Calculated formation energy and lattice parameter a of crystals of space group R3m that contain phosphorus

Using HSE06 in the unnamed plane-wave code, we calculated the formation energy and lattice parameter a of 15 crystals of space group R3m that contain phosphorus, and the results are collected in the table below. Mean atomic masses come straight from the formulae rather than from the calculations.

| crystal | formation energy (eV/atom) | a (Å) | mean atomic mass (u) |
|---|---|---|---|
| Al2Ga3SbP4 | −0.494 | 3.961 | 51 |
| Al2In3P5 | −0.466 | 4.050 | 55 |
| AlGa4P4N | −0.452 | 3.720 | 44 |
| AlGaIn2P4 | −0.449 | 4.018 | 56 |
| Ga3In2P5 | −0.409 | 3.985 | 59 |
| Al5Sb3P2 | −0.381 | 4.161 | 56 |
| MgSnAsP | −0.352 | 4.203 | 62 |
| InHgPSe | −0.338 | 4.238 | 106 |
| CuGePS | −0.302 | 3.759 | 50 |
| Ga5Sb3P2 | −0.274 | 4.153 | 78 |
| GaIn3Sb2P2 | −0.254 | 4.324 | 90 |
| In5Sb3P2 | −0.210 | 4.445 | 100 |
| Ga5As2PN2 | −0.177 | 3.663 | 56 |
| CdSnAsP | −0.136 | 4.252 | 84 |
| B5As2PN2 | −0.038 | 3.059 | 26 |

- The lattice parameter a spans the range from 3.059 Å for B5As2PN2 to 4.445 Å for In5Sb3P2.
- As a loose trend, the mean atomic mass is higher in those crystals whose lattice parameter a is larger.
- The comparison of Al2Ga3SbP4 with Ga5As2PN2 goes against the trend. With 3.961 Å to 3.663 Å, Al2Ga3SbP4 has the larger lattice parameter a, but with 51 u to 56 u, its mean atomic mass is the lower of the two.
- A further exception comes from Al2In3P5 and Ga3In2P5. The lattice parameter a of Al2In3P5 is larger, 4.050 Å compared with 3.985 Å, but its mean atomic mass of 55 u is lower than the 59 u found for Ga3In2P5.
- Down the group, in Al5Sb3P2 4.161 Å, Ga5Sb3P2 4.153 Å, In5Sb3P2 4.445 Å, the lattice parameter a rises and falls rather than following a steady course.